Calculated with PBEsol in the unnamed code, the c/a ratio, shortest interatomic distance, band gap and volume per atom of 13 crystals of three elements are set out below.

| crystal | structure | c/a | shortest distance (Å) | band gap (eV) | volume per atom (Å³) |
|---|---|---|---|---|---|
| Hf2Al4C5 | R-3m | 12.286 | 1.94 | 0.0 | 11.70 |
| CrAgS2 | R3m | 5.753 | 2.35 | 0.5 | 17.44 |
| Ti2InN | P6_3/mmc | 4.547 | 2.08 | 0.0 | 14.01 |
| Zr2InN | P6_3/mmc | 4.537 | 2.25 | 0.0 | 17.04 |
| ZnSnAs2 | chalcopyrite | 2.010 | 2.45 | 0.0 | 25.02 |
| Cu3SbSe4 | I-42m | 1.987 | 2.37 | 0.0 | 22.13 |
| CdGeAs2 | chalcopyrite | 1.904 | 2.45 | 0.1 | 24.96 |
| YB2C2 | P4_2/mmc | 1.870 | 1.42 | 0.0 | 10.10 |
| MnGaGe | P4/nmm | 1.481 | 2.48 | 0.0 | 14.42 |
| SrMoO3 | I4/mcm | 1.416 | 1.98 | 0.0 | 12.32 |
| MnCoGe | P6_3/mmc | 1.248 | 2.32 | 0.0 | 11.71 |
| YRu3Si2 | P6/mmm | 0.657 | 2.40 | 0.0 | 15.72 |
| InMo3Se3 | P6_3/m | 0.511 | 2.59 | 0.0 | 21.29 |

At 25.02 Å³, the volume per atom of ZnSnAs2 is the largest in the table. The volume per atom of YB2C2, at 10.10 Å³, is the smallest. Crystals with a larger shortest interatomic distance tend to have a larger volume per atom as well. One departure from the tendency involves MnGaGe and Cu3SbSe4. Although MnGaGe has the larger shortest interatomic distance of the two, at 2.48 Å against 2.37 Å, its volume per atom of 14.42 Å³ is smaller than the 22.13 Å³ of Cu3SbSe4. Another exception is found for InMo3Se3 and ZnSnAs2. Of the two, InMo3Se3 has the larger shortest interatomic distance, at 2.59 Å against 2.45 Å, but its volume per atom (21.29 Å³) is smaller than that of ZnSnAs2 (25.02 Å³). The shortest interatomic distance of CdGeAs2, 2.45 Å, is close to that of MnGaGe, 2.48 Å. Their volumes per atom, however, are 24.96 Å³ and 14.42 Å³.